### Density and band gap across crystals that contain barium

The 11 crystals that contain barium in the table below are compared by their density and band gap. Every entry is a calculated value, obtained with PBE as implemented in VASP 6.6.1.

| crystal | density (g/cm³) | band gap (eV) |
|---|---|---|
| BaMn2CdO6 (P-6m2) | 5.780 | 0.00 |
| BaSn2PbO6 (I-42m) | 7.835 | 1.20 |
| BaZrHfPbO6 (P4mm) | 7.962 | 3.13 |
| BaPbSO2 (P4/mmm) | 6.552 | 0.00 |
| BaCaZrHfO6 (Pmmm) | 6.226 | 3.36 |
| Ba2LaNi3O7 (Pmmm) | 6.476 | 0.00 |
| BaLi4N2 (I4_1/amd) | 3.023 | 0.72 |
| Ba2TaPO6 (P4/mmm) | 6.952 | 0.00 |
| BaSrBi4O12 (P2/m) | 6.611 | 1.20 |
| Ba4TiNbSn2O12 (I4/mmm) | 6.452 | 0.00 |
| BaRu2As2 (I4/mmm) | 7.487 | 0.00 |

Knowing the band gap of one of these crystals says little about its density. Among these crystals, BaZrHfPbO6 has the highest density, at 7.962 g/cm³, and BaLi4N2 the lowest, at 3.023 g/cm³. A mean density of 7.450 g/cm³ is found for the 3 entries that contain lead, compared with 6.126 g/cm³ for the rest. As a rule, PBE yields band gaps that are somewhat smaller than the measured values. Because PBE typically yields slightly larger volumes than measurement, its densities tend to be slightly underestimated.